This page collects net spin moment per atom and degree of spin polarisation near the Fermi level for 9 crystals of three elements. All values come from HSE06 calculations in the unnamed code. We take the structures from an earlier relaxation with PBEsol.

| crystal | structure | net moment per atom (μB) | degree of spin polarisation (%) |
|---|---|---|---|
| MnPtGe | P6_3/mmc | 1.39 | 2.6 |
| MnInPd2 | Heusler | 1.16 | 13.1 |
| Mn2SiGe | P2_1 | 1.20 | 13.9 |
| NbNiGe2 | P4/nmm | 0.18 | 18.1 |
| LaMnGe | P4/nmm | 1.27 | 50.2 |
| FeNiPd2 | P4/mmm | 1.32 | 55.5 |
| MnAlCo2 | Heusler | 1.32 | 57.2 |
| Ti2Ta3N5 | P-6m2 | 0.19 | 71.9 |
| Co2ReSi | Heusler | 1.24 | 80.1 |

The degree of spin polarisation near the Fermi level does not follow the net spin moment per atom in any clear way here. On average, the net spin moment per atom comes to 1.27 μB for the 5 crystals that contain manganese and to 0.73 μB for the rest.